# Crystals that contain osmium, calculated density and volume per atom

Listed below are 11 crystals that contain osmium with their density and volume per atom, as computed with r2SCAN in VASP.

```
crystal,density (g/cm³),volume per atom (Å³)
TiOs3 (Cu3Au type),17.8,14.44
PdOs (CsCl type),16.9,14.57
Pd3Os (Cu3Au type),14.4,14.72
LiOs (CsCl type),13.8,11.83
LiOs (rock salt),13.7,11.99
ZrVOs3 (cubic perovskite),13.4,17.69
Os2C3 (P-3m1),13.2,10.49
OsTe (zinc blende),10.5,25.15
YOs2Si2 (I4/mmm),10.4,16.72
LiOsF (P-6m2),9.8,12.23
Li3Os (Cu3Au type),6.8,12.83
```

For these crystals, the volume per atom and the density appear unrelated. In terms of atomic quantities, density is the quotient of mean atomic mass and volume per atom. When these are expressed in u and Å³, the result multiplied by 1.6605 is the density in g/cm³. The density ranges from 6.8 g/cm³ for Li3Os to 17.8 g/cm³ for TiOs3.